## Sheets that contain selenium: calculated effective hole mass, mean nearest-neighbour distance and minimum direct gap

I calculated the effective hole mass, mean nearest-neighbour distance and minimum direct gap of 10 sheets that contain selenium with r2SCAN+D3(BJ) in VASP and list the results in the table below.

| crystal | form | hole mass (mₑ) | mean nearest-neighbour distance (Å) | minimum direct gap (eV) |
|---|---|---|---|---|
| GeAsSe | 3 layers | 1.2 | 2.3913 | 2.09 |
| SiSeS | 2 layers | 0.4 | 2.3674 | 1.59 |
| W2TeSe3 | single layer | 0.4 | 2.5618 | 1.55 |
| GaInTeSe | 2 layers | 2.6 | 2.6335 | 1.49 |
| SnSe2 | single layer | 0.4 | 2.7117 | 1.46 |
| WMoTeSe3 | single layer | 0.5 | 2.5600 | 1.43 |
| ZrSeS | 5 layers | 0.2 | 2.6052 | 1.38 |
| BiSb3Te2Se4 | single layer | 0.7 | 2.8131 | 1.25 |
| Sb4Te2Se3S | single layer | 0.5 | 2.8392 | 1.11 |
| In4Te2SeS | 2 layers | 0.3 | 2.6986 | 1.09 |

I observe a tendency for the minimum direct gap to decrease as the mean nearest-neighbour distance increases, with some exceptions. An exception: GaInTeSe has a larger mean nearest-neighbour distance than WMoTeSe3 (2.6335 Å against 2.5600 Å), yet its minimum direct gap of 1.49 eV is larger than the 1.43 eV of WMoTeSe3. I find the largest minimum direct gap for GeAsSe and the smallest for In4Te2SeS, at 2.09 eV and 1.09 eV respectively. I find a mean minimum direct gap of 1.32 eV for the 6 crystals that contain tellurium, and of 1.63 eV for all others.